Listed here are 12 crystals of space group R-3m together with their transverse speed of sound, mean nearest-neighbour distance and elastic constant C44, each obtained from a PET-OMat-S calculation in UPET.

```
crystal   transverse speed of sound (km/s)  mean nearest-neighbour distance (Å)  C44 (GPa)
Na4HgAs2                             1.783                                 2.81        6.5
CuRhO2                               2.164                                 1.90       12.0
NaInTe2                              1.693                                 3.09       14.9
Ti3Co4Cu                             2.448                                 2.47       37.0
Fe2CoPd                              2.084                                 2.53       39.5
NiIr3Si8                             2.103                                 2.43       39.6
ZnPdO2                               2.674                                 1.97       43.3
Rh4SiAs                              2.618                                 2.44      100.1
Al2CO                                5.954                                 1.97      102.0
Ta2CrC2                              3.222                                 2.13      122.7
VMoN2                                3.404                                 2.10      142.4
NbCr4C5                              4.604                                 2.06      155.8
```

Of all entries, CuRhO2 has the smallest mean nearest-neighbour distance at 1.90 Å, and NaInTe2 the largest at 3.09 Å. Where the mean nearest-neighbour distance is larger, the transverse speed of sound is mostly lower. For Ta2CrC2 (mean nearest-neighbour distance 2.13 Å, transverse speed of sound 3.222 km/s) and CuRhO2 (mean nearest-neighbour distance 1.90 Å, transverse speed of sound 2.164 km/s), the tendency fails: the larger mean nearest-neighbour distance belongs to Ta2CrC2, yet its transverse speed of sound is higher.